For this exercise we calculated the volume per atom, formation energy and density of 11 crystals that contain zirconium with r2SCAN, using the unnamed plane-wave code, and collected the results in the table. The mean atomic mass in the table is not a result of the calculations. It follows from the formula alone.

| crystal | volume per atom (Å³) | formation energy (eV/atom) | mean atomic mass (u) | density (g/cm³) |
|---|---|---|---|---|
| ZrHf3W2N6 (R3) | 11.32 | -1.06 | 89.9 | 13.2 |
| Zr2Nb2ReW (C2/m) | 19.03 | -0.20 | 123.1 | 10.7 |
| Zr2HfN3 (P2/m) | 11.91 | -1.93 | 67.2 | 9.4 |
| Zr2HfNbN4 (P-6m2) | 11.56 | -1.72 | 63.7 | 9.2 |
| ZrInN2 (P4/mmm) | 12.63 | -0.76 | 58.5 | 7.7 |
| ZrTi3Ni4Ge4 (P-43m) | 15.30 | -0.76 | 63.3 | 6.9 |
| Zr2HfSe6 (P-3m1) | 23.64 | -1.18 | 92.8 | 6.5 |
| ZrCu2Si2 (I4/mmm) | 14.25 | -0.50 | 54.9 | 6.4 |
| Zr3HfSi8 (P-1) | 16.61 | -0.64 | 56.4 | 5.6 |
| ZrTiSi (P-62m) | 17.60 | -0.85 | 55.7 | 5.3 |
| ZrNbO4 (C2/m) | 13.37 | -3.18 | 41.4 | 5.1 |

The density ranges from 5.1 g/cm³ for ZrNbO4 to 13.2 g/cm³ for ZrHf3W2N6. Compare the mean atomic mass with the density: where one is higher, the other is usually higher too. A counterexample is found in Zr2HfSe6 and Zr2HfNbN4: 92.8 u against 63.7 u in mean atomic mass, so Zr2HfSe6 has the higher mean atomic mass, but 6.5 g/cm³ against 9.2 g/cm³ in density, so its density is lower. Compared with Zr2HfNbN4, the crystal Zr2HfSe6 has heavier atoms but is still less dense. Its atoms take up more room, 23.64 Å³ against 11.56 Å³ per atom. With density equal to mean atomic mass divided by volume per atom, the larger volume explains the difference completely. Averaged over the 4 crystals that contain nitrogen, the density is 9.9 g/cm³. For the remaining crystals the average is 6.6 g/cm³.